The volume per atom, band gap and density shown below were computed for 8 crystals of space group Cmmm that contain oxygen using PBE in the unnamed code.

| crystal | volume per atom (Å³) | band gap (eV) | density (g/cm³) |
|---|---|---|---|
| HfSiO4 | 10.42 | 1.81 | 7.19 |
| MgCd3O4 | 12.66 | 0.00 | 6.98 |
| MgZn5O6 | 10.07 | 0.99 | 6.15 |
| Nb2Si2O | 14.09 | 0.00 | 6.08 |
| Ti3SnO8 | 11.14 | 1.69 | 4.85 |
| Ga2O | 17.93 | 0.00 | 4.80 |
| Si3GeO8 | 8.45 | 3.57 | 4.67 |
| Mg2Te3O | 32.03 | 0.00 | 3.87 |

A larger band gap generally goes along with a smaller volume per atom in this set. Among the departures from this tendency is HfSiO4. Its band gap of 1.81 eV exceeds the 0.99 eV of MgZn5O6, whereas its volume per atom (10.42 Å³) is larger than the 10.07 Å³ found for MgZn5O6.